Crystals of four elements, calculated effective electron mass and minimum direct gap

Below are the calculated effective electron mass and minimum direct gap of 9 crystals of four elements. All values were obtained with rSCAN in VASP 6.6.1. The calculations used structures previously relaxed with PBE+D3(BJ).

```
crystal      structure  electron mass (mₑ)  minimum direct gap (eV)
Cu2WSe2S2         Fmm2               1.166                     1.48
W3MoTe2Se6        Pmm2               0.647                     1.05
WMoSe2S2         P-6m2               0.617                     0.75
W2Mo2Se5S3        P3m1               0.549                     1.18
WMoTe2Se2         Imm2               0.498                     1.01
W3MoTe4Se4          Cm               0.497                     0.93
Al2CdSiO6        P-3m1               0.414                     0.93
Al2HgSiO6        P-3m1               0.313                     0.69
Cd2Hg2I5Cl3       Pmm2               0.295                     1.53
```

Cu2WSe2S2 shows the largest effective electron mass, 1.166 mₑ, while Cd2Hg2I5Cl3 shows the smallest effective electron mass, 0.295 mₑ. In these data, the effective electron mass gives no clear indication of the minimum direct gap. The mean effective electron mass is 0.777 mₑ among the 3 crystals that contain sulfur and 0.444 mₑ among the others. It is not clear from such calculations that all of these crystals can be made, and some of them are purely hypothetical.